The 9 sheets that contain tellurium in the table below were treated with PBE+D3(BJ) in GPAW with local orbitals, and their calculated electron affinity, band gap and ionisation energy are listed.

| crystal | form | electron affinity (eV) | band gap (eV) | ionisation energy (eV) |
|---|---|---|---|---|
| Sb2Te3 | 2 layers | 3.82 | 0.583 | 4.41 |
| As2Te3 | 2 layers | 3.93 | 0.574 | 4.50 |
| Sb2Te2S | 2 layers | 4.29 | 0.365 | 4.67 |
| BiSbTe3 | turned 180°, Te over Te | 4.03 | 0.709 | 4.74 |
| Sb4Te3S3 | 2 layers | 4.44 | 0.381 | 4.82 |
| InTe | turned 180°, Te over Te | 3.70 | 1.243 | 4.94 |
| Bi4Sb2Te9 | single layer | 4.02 | 0.924 | 4.95 |
| GaTe | single layer | 3.48 | 1.550 | 5.03 |
| Bi2TeSe2 | turned 180°, Se over Te | 4.46 | 0.806 | 5.27 |

Values of the band gap range from 0.365 eV for Sb2Te2S to 1.550 eV for GaTe. A larger band gap is, on the whole, accompanied by a higher ionisation energy. This tendency is not without exceptions. Sb2Te3 has a larger band gap than Sb2Te2S (0.583 eV against 0.365 eV), yet its ionisation energy is lower (4.41 eV against 4.67 eV). Separating the table into the 5 crystals that contain antimony and the others gives mean band gaps of 0.592 eV and 1.043 eV respectively.